# Results for crystals that contain nitrogen: mean nearest-neighbour distance and density

The mean nearest-neighbour distance and density in this table rest on calculations with PBE in CP2K 2026.2 and cover 16 crystals that contain nitrogen. The mean atomic mass listed here derives from the formula and needs no calculation.

```json
[
  {"crystal": "Al2PN", "structure": "Pmc2_1", "mean atomic mass (u)": 24.7, "mean nearest-neighbour distance (Å)": 2.0375, "density (g/cm³)": 2.74},
  {"crystal": "AlB3P2N2", "structure": "P3m1", "mean atomic mass (u)": 18.7, "mean nearest-neighbour distance (Å)": 1.7437, "density (g/cm³)": 3.02},
  {"crystal": "B2PN", "structure": "Pmc2_1", "mean atomic mass (u)": 16.7, "mean nearest-neighbour distance (Å)": 1.7010, "density (g/cm³)": 3.17},
  {"crystal": "Si5GeN8", "structure": "Pm", "mean atomic mass (u)": 23.2, "mean nearest-neighbour distance (Å)": 1.7515, "density (g/cm³)": 3.51},
  {"crystal": "Ti3Sn3N8", "structure": "P-6", "mean atomic mass (u)": 43.7, "mean nearest-neighbour distance (Å)": 1.9639, "density (g/cm³)": 4.61},
  {"crystal": "AlGaAsN", "structure": "P222_1", "mean atomic mass (u)": 46.4, "mean nearest-neighbour distance (Å)": 2.1190, "density (g/cm³)": 4.63},
  {"crystal": "Sc3AlInN5", "structure": "Imm2", "mean atomic mass (u)": 34.7, "mean nearest-neighbour distance (Å)": 2.1792, "density (g/cm³)": 5.09},
  {"crystal": "AlGa3SbN3", "structure": "P3m1", "mean atomic mass (u)": 50.0, "mean nearest-neighbour distance (Å)": 2.0625, "density (g/cm³)": 5.22},
  {"crystal": "TiInN2", "structure": "P4/nmm", "mean atomic mass (u)": 47.7, "mean nearest-neighbour distance (Å)": 2.1299, "density (g/cm³)": 6.84},
  {"crystal": "Nb4N3", "structure": "I4/mmm", "mean atomic mass (u)": 59.1, "mean nearest-neighbour distance (Å)": 2.1791, "density (g/cm³)": 8.19},
  {"crystal": "HfCrN2", "structure": "P-3m1", "mean atomic mass (u)": 64.6, "mean nearest-neighbour distance (Å)": 2.1803, "density (g/cm³)": 10.05},
  {"crystal": "TaNb2CN2", "structure": "Immm", "mean atomic mass (u)": 67.8, "mean nearest-neighbour distance (Å)": 2.1849, "density (g/cm³)": 10.30},
  {"crystal": "HfN", "structure": "zinc blende", "mean atomic mass (u)": 96.2, "mean nearest-neighbour distance (Å)": 2.1182, "density (g/cm³)": 10.92},
  {"crystal": "Ta4C3N", "structure": "Fmm2", "mean atomic mass (u)": 96.7, "mean nearest-neighbour distance (Å)": 2.2434, "density (g/cm³)": 14.18},
  {"crystal": "W4MoN5", "structure": "P-6m2", "mean atomic mass (u)": 90.1, "mean nearest-neighbour distance (Å)": 2.1793, "density (g/cm³)": 14.56},
  {"crystal": "Ta3CN2", "structure": "R32", "mean atomic mass (u)": 97.1, "mean nearest-neighbour distance (Å)": 2.2363, "density (g/cm³)": 14.68}
]
```

No crystal here exceeds Ta4C3N in mean nearest-neighbour distance (2.2434 Å), and none falls below B2PN (1.7010 Å). Crystals with a larger mean nearest-neighbour distance tend to have a higher density as well, though not in every case. Against the trend, the density of Sc3AlInN5 is lower than that of HfN, 5.09 g/cm³ against 10.92 g/cm³, although its mean nearest-neighbour distance is larger, 2.1792 Å against 2.1182 Å. Sc3AlInN5 and HfCrN2 have nearly the same mean nearest-neighbour distance (2.1792 Å and 2.1803 Å) but clearly different densities (5.09 g/cm³ and 10.05 g/cm³).